Calculated ionisation energy and minimum direct gap of films with (100) faces

All entries in the table come from PBEsol calculations in VASP and give the ionisation energy and minimum direct gap of 10 films with (100) faces.

| crystal | crystal structure | film | ionisation energy (eV) | minimum direct gap (eV) |
|---|---|---|---|---|
| Sc4AlN5(100) | I4/m | 3.5 Å | 3.9 | 1.44 |
| NaZnP(100) | P4/nmm | 12.0 Å | 3.7 | 0.75 |
| Li2ScInO4(100) | I-4m2 | 6.4 Å | 5.3 | 2.92 |
| CdHgS2(100) | Pna2_1 | 3.6 Å | 5.5 | 1.42 |
| Zn2TeSe(100) | Pmn2_1 | 6.2 Å | 5.7 | 2.23 |
| LaCuTeO(100) | P4/nmm | 6.2 Å | 3.1 | 0.85 |
| LaGaO3(100) | Pnma | 8.3 Å | 6.0 | 2.69 |
| Al5As4P(100) | I-4m2 | 8.0 Å | 5.4 | 1.51 |
| PbTe(100) | NiAs type | 4.5 Å | 4.8 | 1.05 |
| CuBiS2(100) | Pnma | 15.4 Å | 4.5 | 0.59 |

- CuBiS2(100) sits at the bottom of the minimum direct gap range with 0.59 eV, and Li2ScInO4(100) at the top with 2.92 eV.
- Crystals with a higher ionisation energy tend to have a larger minimum direct gap as well.
- CdHgS2(100) runs against this trend: its ionisation energy is higher than that of Li2ScInO4(100) (5.5 eV against 5.3 eV), yet its minimum direct gap is smaller (1.42 eV against 2.92 eV).
- The same kind of exception is seen for PbTe(100) relative to Sc4AlN5(100). The ionisation energy of PbTe(100) is higher at 4.8 eV versus 3.9 eV, yet its minimum direct gap of 1.05 eV is smaller than the 1.44 eV found for Sc4AlN5(100).
- Li2ScInO4(100) and Al5As4P(100) have nearly the same ionisation energy, 5.3 eV and 5.4 eV, but their minimum direct gap differs clearly, 2.92 eV against 1.51 eV.
- The mean minimum direct gap is 2.15 eV among the 3 crystals that contain oxygen and 1.28 eV among the rest.